Calculated values (TPSS, VASP 6.6.1) of the formation energy, Young's modulus and longitudinal speed of sound for 8 crystals of three elements follow.

\begin{tabular}{lrrrr}
\hline
crystal & structure & formation energy (eV/atom) & Young's modulus (GPa) & longitudinal speed of sound (km/s) \\
\hline
HfTeF2 & P4/mmm & -2.47 & 103 & 4.76 \\
KPbF3 & cubic perovskite & -2.43 & 40 & 3.70 \\
NaLiCl2 & P4/mmm & -1.82 & 43 & 4.93 \\
V4CN3 & Pm-3m & -0.92 & 445 & 9.57 \\
Al4SbAs3 & P-43m & -0.37 & 94 & 5.49 \\
TaFeSb & half-Heusler & -0.25 & 243 & 5.21 \\
MgAgSn & half-Heusler & -0.14 & 58 & 3.83 \\
LiRuN & P6\_3mc & 0.00 & 84 & 5.18 \\
\hline
\end{tabular}

Longitudinal speed of sound ranges from 3.70 km/s for KPbF3 to 9.57 km/s for V4CN3. Longitudinal speed of sound and Young's modulus tend to rise together in this table. LiRuN and HfTeF2 do not fit. The longitudinal speed of sound is higher for LiRuN (5.18 km/s against 4.76 km/s), while the Young's modulus of LiRuN is lower (84 GPa against 103 GPa).